# Band gaps of crystals that contain caesium, calculated values

The table below gives the band gaps of 9 crystals that contain caesium, as calculated with HSE06@PBE in GPAW 26.7.0. All structures used here were first relaxed with PBEsol. The mean atomic mass is not a result of the calculations. It follows directly from the chemical formula.

```json
[
  {"crystal": "CsKMg2F6", "structure": "Fm-3m", "mean atomic mass (u)": 33.5, "band gap (eV)": 8.832},
  {"crystal": "Cs2NaLaBr4Cl2", "structure": "I4/mmm", "mean atomic mass (u)": 81.8, "band gap (eV)": 5.789},
  {"crystal": "CsN3", "structure": "P4/mmm", "mean atomic mass (u)": 43.7, "band gap (eV)": 4.932},
  {"crystal": "CsGeCl3", "structure": "P2_1/m", "mean atomic mass (u)": 62.4, "band gap (eV)": 4.676},
  {"crystal": "CsPbF3", "structure": "cubic perovskite", "mean atomic mass (u)": 79.4, "band gap (eV)": 3.690},
  {"crystal": "Cs3TaNb2O9", "structure": "P4mm", "mean atomic mass (u)": 60.6, "band gap (eV)": 3.552},
  {"crystal": "CsRbPb2Cl6", "structure": "P4/mmm", "mean atomic mass (u)": 84.5, "band gap (eV)": 2.508},
  {"crystal": "Cs2Pb2Br3Cl3", "structure": "P-4m2", "mean atomic mass (u)": 102.6, "band gap (eV)": 2.194},
  {"crystal": "Cs2Sn2I3Cl3", "structure": "P-4m2", "mean atomic mass (u)": 99.0, "band gap (eV)": 0.610}
]
```

In general, a higher mean atomic mass is accompanied by a smaller band gap, though the relation is not strict. An exception is found in Cs2NaLaBr4Cl2 and Cs3TaNb2O9. The mean atomic mass of Cs2NaLaBr4Cl2 is higher (81.8 u against 60.6 u), but its band gap, at 5.789 eV, is larger than that of Cs3TaNb2O9, at 3.552 eV. The band gap ranges from 0.610 eV for Cs2Sn2I3Cl3 to 8.832 eV for CsKMg2F6. A mean band gap of 3.155 eV is found for the 5 crystals that contain chlorine, and one of 5.252 eV for all other crystals in the table.